**Point defects in crystals that contain silicon: change in volume per atom and distance to the site's neighbours**

Here we turn to 14 point defects in crystals that contain silicon, whose change in volume per atom and distance to the site's neighbours were calculated with rSCAN. All calculations were made in VASP, and the table below sets out the results.

```
crystal       crystal structure                      defect  change in volume (%)  mean distance to neighbours (Å)
Ti2SiGe                    C2/m                      25% As                   2.1                             2.89
TiTaSi4                  P2_1/m                    6.25% Bi                   4.9                             2.78
Ni5Pt3Si2Ge2               P3m1                    11.1% Zn                   1.9                             2.75
SiGe6Sn5                   P3m1                      20% Sb                   2.3                             2.72
Mo4SiGe7                     Pm                    14.3% Al                   0.0                             2.61
Si4Ge3Sn3                  Imm2                      25% Ga                   1.2                             2.57
Si2Ge5Sn                   P3m1  As-doped, cell of 32 atoms                  −1.1                             2.52
Si4Ge5Sn3                  P3m1                    16.7% Al                  −1.8                             2.51
CoSi                      P2_13                      25% Be                  −2.6                             2.49
Pd6SiGe2                    P-6                      25% Ga                   0.0                             2.45
Ca3LaSi8                  P-4m2                    12.5% Al                   0.7                             2.44
Ni7Si4                    P-6m2                      25% Al                   2.0                             2.22
SiO2                     rutile                      25% Se                  12.0                             1.97
SiC                      P6_3mc   B-doped, cell of 32 atoms                   1.4                             1.94
```

Of all the crystals in the table, SiO2 with 25% Se has the largest change in volume per atom, 12.0 %, and CoSi with 25% Be the smallest, −2.6 %. One looks in vain here for a clear link between the change in volume per atom and the distance to the site's neighbours.